**Crystals that contain oxygen: maximum zone-centre phonon frequency without LO shift and minimum optical phonon frequency**

For 10 crystals that contain oxygen I calculated the maximum zone-centre phonon frequency without LO shift and minimum optical phonon frequency with PET-OMat-S, using UPET, and collected the results below.

```
crystal,structure,"max. phonon at Γ, no LO shift (cm⁻¹)",min. optical phonon at Γ (cm⁻¹)
MgCoO3,cubic perovskite,622.07,-229
VSn3O8,P2,697.41,-206
NbCrO4,Cmmm,760.55,-143
Ba2ZrPbO6,P4/mmm,685.38,-41
KLaHf2O6,Amm2,755.90,-26
ScNb2VO8,C222,831.84,53
CoPtO2,R-3m,696.15,156
Sc2O3,P-3m1,535.50,176
Rh2O3,R-3c,594.70,187
CrBO3,R-3c,1221.09,230
```

Sorting by minimum optical phonon frequency tells little about maximum zone-centre phonon frequency without LO shift. The two look unrelated in this set. CrBO3 has the highest minimum optical phonon frequency in the table at 230 cm⁻¹, and MgCoO3 the lowest at −229 cm⁻¹. In the phonon table, a negative frequency is how an imaginary one is written. Where one shows up, the structure is unstable in this form.